Calculated Debye temperature and minimum optical phonon frequency of crystals that contain germanium

Listed here are 13 crystals that contain germanium together with their Debye temperature and minimum optical phonon frequency. The calculations used PET-OMAD-S as implemented in UPET 0.3.1.

| crystal | structure | elastic Debye temperature (K) | min. optical phonon at Γ (cm⁻¹) |
|---|---|---|---|
| Ti3TaGe2 | I4mm | 343.58 | 100.7 |
| Si7GeC8 | Pm | 1031.62 | 153.3 |
| Ca2GaGe | Amm2 | 328.10 | 109.4 |
| Pt8Si5Ge3 | Pm | 286.92 | 22.1 |
| Ge3Te2S | I4/mmm | 275.85 | −140.0 |
| Si3GeC2 | C222 | 712.39 | 143.2 |
| Si2Ge3C | P3m1 | 429.72 | 74.6 |
| Ti3VSi3Ge | Pm | 434.35 | 68.0 |
| Ge7C | C2/m | 358.77 | 46.2 |
| HfSi2Ge3 | Cm | 258.11 | 37.0 |
| Hf3Ge3N8 | P-6 | 316.38 | 60.9 |
| Si3GeSnC3 | C2 | 623.53 | 104.7 |
| Si2Ge3Sn3 | Pmm2 | 258.45 | 39.4 |

Debye temperature ranges from 258.11 K for HfSi2Ge3 up to 1031.62 K for Si7GeC8. On the whole, Debye temperature follows minimum optical phonon frequency: where the minimum optical phonon frequency is higher, the Debye temperature tends to be higher.

Ca2GaGe and Ti3VSi3Ge go against this: Ca2GaGe has the higher minimum optical phonon frequency of the two (109.4 cm⁻¹ against 68.0 cm⁻¹), yet its Debye temperature is lower, 328.10 K against 434.35 K. A mean Debye temperature of 631.21 K holds for the 5 crystals that contain carbon, against 312.72 K for the rest. A negative phonon frequency in this table marks an imaginary mode, and such a mode shows that the structure is not stable in this form.